### Calculated mean nearest-neighbour distance, minimum direct gap and density for crystals that contain fluorine

The table lists the mean nearest-neighbour distance, minimum direct gap and density of 11 crystals that contain fluorine, all calculated with HSE06+D3 in VASP.

| crystal | structure | mean nearest-neighbour distance (Å) | minimum direct gap (eV) | density (g/cm³) |
|---|---|---|---|---|
| HgF | I4/mmm | 2.1426 | 3.671 | 9.49 |
| NbInF8 | Amm2 | 1.9670 | 6.328 | 4.70 |
| ScNbF8 | Amm2 | 1.9440 | 6.319 | 3.98 |
| AsOF | Cc | 1.7735 | 5.641 | 3.50 |
| GeF4 | C2/c | 1.6898 | 8.343 | 3.15 |
| TiN2O6F2 | P-3m1 | 1.3874 | 3.010 | 2.87 |
| PTeH2C8F3 | P-1 | 1.3605 | 1.797 | 2.51 |
| C5F4 | P2_1/c | 1.3407 | 4.082 | 2.02 |
| PH2C8SF3 | P-1 | 1.3372 | 2.492 | 1.89 |
| C11F7 | C2/m | 1.3247 | 3.133 | 1.93 |
| H2C8SNF3 | P-1 | 1.2969 | 3.166 | 1.83 |

No crystal in the table exceeds HgF in mean nearest-neighbour distance (2.1426 Å), and none falls below H2C8SNF3 (1.2969 Å). Sorting the table by density shows the mean nearest-neighbour distance increasing for the most part. An exception is C11F7: its density is higher than that of PH2C8SF3 (1.93 g/cm³ against 1.89 g/cm³), yet its mean nearest-neighbour distance is smaller (1.3247 Å against 1.3372 Å).